### Crystals of two elements and their electron–phonon coupling constant, Fermi velocity and product of resistivity and mean free path

Calculated values of electron–phonon coupling constant, Fermi velocity and product of resistivity and mean free path are reported here for 13 crystals of two elements. They were obtained with the unnamed plane-wave code at the PBEsol level.

```
crystal             electron–phonon coupling λ  mean Fermi velocity (×10⁵ m/s)  resistivity × mean free path (×10⁻¹⁶ Ω m²)
Cu3Au (I4/mmm)                           0.143                          10.226                                         8.0
AgPd (Pmmn)                              0.158                           4.209                                        10.5
MgRh (CsCl type)                         0.184                           6.001                                         7.7
AlNi (R-3m)                              0.192                           6.399                                         9.1
LuPd3 (Cu3Au type)                       0.216                           3.946                                        12.0
YGe (Cmcm)                               0.269                           4.653                                        17.8
HfZn3 (Fm-3m)                            0.344                           5.778                                        17.8
CuPt3 (P-6m2)                            0.364                           4.344                                         5.5
AuPd3 (Pmm2)                             0.390                           2.130                                         6.6
ZrAl (Cmcm)                              0.492                           3.933                                        13.1
TiMo2 (CdI2 type)                        0.499                           3.995                                         6.6
NbP (Cmcm)                               0.574                           4.210                                        12.0
Sc3In (Cu3Au type)                       0.857                           1.811                                        11.5
```

There is a general tendency for the Fermi velocity to decrease as the electron–phonon coupling constant increases. A comparison of HfZn3 and AgPd runs against this tendency. HfZn3 has the larger electron–phonon coupling constant of the two (0.344 against 0.158), while its Fermi velocity (5.778 ×10⁵ m/s) is higher than that of AgPd (4.209 ×10⁵ m/s).